Density and volume per atom in a set of crystals of two elements

This table presents the density and volume per atom of 12 crystals of two elements. The values were computed with PBEsol+D4 using VASP 6.6.1. The mean atomic mass given in the table is derived from the composition rather than from the calculations.

```
crystal               density (g/cm³)  mean atomic mass (u)  volume per atom (Å³)
TlS (rock salt)                  8.56                 118.2                  22.9
WC (rock salt)                  15.97                  97.9                  10.2
TaN (P-62m)                     14.52                  97.5                  11.2
LaP (rock salt)                  5.37                  84.9                  26.3
Al2Pt (antifluorite)             8.20                  83.0                  16.8
WS2 (P6_3/mmc)                   8.09                  82.7                  17.0
CdS (rock salt)                  6.28                  72.2                  19.1
ScGa3 (Cu3Au type)               6.57                  63.5                  16.1
GaP (zinc blende)                4.25                  50.3                  19.7
Al2Cu (I4/mcm)                   4.59                  39.2                  14.2
CoO (rock salt)                  6.97                  37.5                   8.9
MgB2 (cubic Laves)               2.95                  15.3                   8.6
```

The density ranges from 2.95 g/cm³ for MgB2 to 15.97 g/cm³ for WC. As a rule, those crystals whose density is higher also have a mean atomic mass that is higher.

Not every pair follows the trend. CoO, whose density is higher than that of LaP (6.97 g/cm³ versus 5.37 g/cm³), has a mean atomic mass of 37.5 u, which is lower than the 84.9 u found for LaP. Because each atom of LaP occupies 26.3 Å³, compared with 8.9 Å³ in CoO, LaP is less dense even though its atoms are heavier.